Computed densities of states near the Fermi level for a set of crystals of space group R3m

We compute the densities of states near the Fermi level of 6 crystals of space group R3m with TPSS, using VASP 6.6.1, and collect the results in the table below. We relax all crystal structures with PBE+D3(BJ) before these calculations. The mean atomic mass column reflects the composition only and is not a result of the calculations.

| crystal | mean atomic mass (u) | DOS within 0.2 eV of the Fermi level (states/eV per atom) |
|---|---|---|
| InCuNF | 52.84 | 0.232 |
| SnSeS | 76.58 | 0.310 |
| InAuNF | 86.20 | 0.333 |
| ReSeS | 99.08 | 0.676 |
| GaSbTe3 | 114.86 | 0.319 |
| Hg2PBr | 128.01 | 0.117 |

We find no clear trend linking the density of states near the Fermi level to the mean atomic mass across these crystals.